This data set holds 7 selenium vacancies with their outward shift of the neighbours, gap between filled and empty levels and maximum shift of a host atom, all calculated with r2SCAN using VASP.

| crystal | crystal structure | defect | mean outward shift of neighbours (Å) | gap between filled and empty levels (eV) | max. shift of a host atom (Å) |
|---|---|---|---|---|---|
| PbSe | rock salt | Se vacancy, cell of 31 atoms | -0.072 | 0.000 | 0.1 |
| Cd4Te2SeS | R3m | Se vacancy, cell of 31 atoms | -0.242 | 0.686 | 1.0 |
| MgSe | rock salt | Se vacancy, cell of 31 atoms | -0.093 | 1.077 | 0.2 |
| Mg5ZnCdSe7 | Imm2 | Se vacancy (site 2 of 7), cell of 27 atoms | -0.260 | 1.200 | 1.1 |
| Cd2TeSe | C222 | Se vacancy (site 2 of 2), cell of 23 atoms | -0.250 | 1.253 | 0.9 |
| MgZnCd4Se6 | Cm | Se vacancy (site 5 of 6), cell of 35 atoms | -0.330 | 1.866 | 0.7 |
| Zn3SeS2 | P3m1 | Se vacancy (site 1 of 2), cell of 35 atoms | -0.325 | 1.950 | 0.5 |

The Se vacancy in PbSe came out with the largest outward shift of the neighbours (-0.072 Å), while the Se vacancy in MgZnCd4Se6 had the smallest (-0.330 Å). A larger outward shift of the neighbours tended to go with a smaller gap between filled and empty levels in this table. An example that did not follow was the Se vacancy in MgSe against the Se vacancy in Cd4Te2SeS. The outward shift of the neighbours was -0.093 Å for the Se vacancy in MgSe and -0.242 Å for the Se vacancy in Cd4Te2SeS, yet the gap between filled and empty levels of the Se vacancy in MgSe (1.077 eV) was larger than that of the Se vacancy in Cd4Te2SeS (0.686 eV). The 3 crystals that contain zinc had a mean outward shift of the neighbours of -0.305 Å, the others one of -0.164 Å.